Table of density and volume per atom for crystals of space group Immm

Below are density and volume per atom of 21 crystals of space group Immm. We calculated them with UPET at the PET-OMat-S level. The column for mean atomic mass comes from the formula alone.

| crystal | mean atomic mass (u) | density (g/cm³) | volume per atom (Å³) |
|---|---|---|---|
| MgScB4 | 19 | 3.167 | 9.83 |
| Y2AlSi2 | 52 | 4.239 | 20.45 |
| Sc3NiC4 | 30 | 4.437 | 11.30 |
| Ti3NbO8 | 30 | 4.535 | 11.12 |
| Sc2AlAs3 | 57 | 4.686 | 20.18 |
| Ge3SeS2 | 60 | 4.752 | 21.02 |
| Ni4RuSi10 | 41 | 4.996 | 13.66 |
| Sn3SeS2 | 83 | 5.334 | 25.90 |
| Sr3Ni2O5 | 46 | 5.372 | 14.23 |
| MoB4 | 28 | 5.401 | 8.56 |
| Ti2CrN3 | 32 | 5.634 | 9.32 |
| ZrTi2N3 | 38 | 6.007 | 10.55 |
| LuAl6Cu6 | 55 | 6.373 | 14.39 |
| HfTiGe2O8 | 42 | 6.418 | 10.77 |
| TiGe2 | 64 | 6.539 | 16.35 |
| In3Ni | 101 | 7.671 | 21.82 |
| VCo2 | 56 | 8.230 | 11.35 |
| AlCo2Rh | 62 | 8.292 | 12.40 |
| HfV2C3 | 53 | 8.586 | 10.20 |
| Ga4W | 93 | 8.768 | 17.53 |
| PtRu3 | 125 | 13.972 | 14.81 |

Of all entries, Sn3SeS2 has the largest volume per atom, 25.90 Å³. MoB4 has the smallest one, 8.56 Å³. On the whole, the volume per atom is larger in crystals whose mean atomic mass is higher. Compare AlCo2Rh (mean atomic mass 62 u, volume per atom 12.40 Å³) with Y2AlSi2 (mean atomic mass 52 u, volume per atom 20.45 Å³). Here the crystal with the higher mean atomic mass has the smaller volume per atom. Another exception is PtRu3 compared with Ge3SeS2. The higher mean atomic mass belongs to PtRu3, with 125 u versus 60 u for Ge3SeS2. The volume per atom of PtRu3 is still smaller, at 14.81 Å³ versus 21.02 Å³ for Ge3SeS2.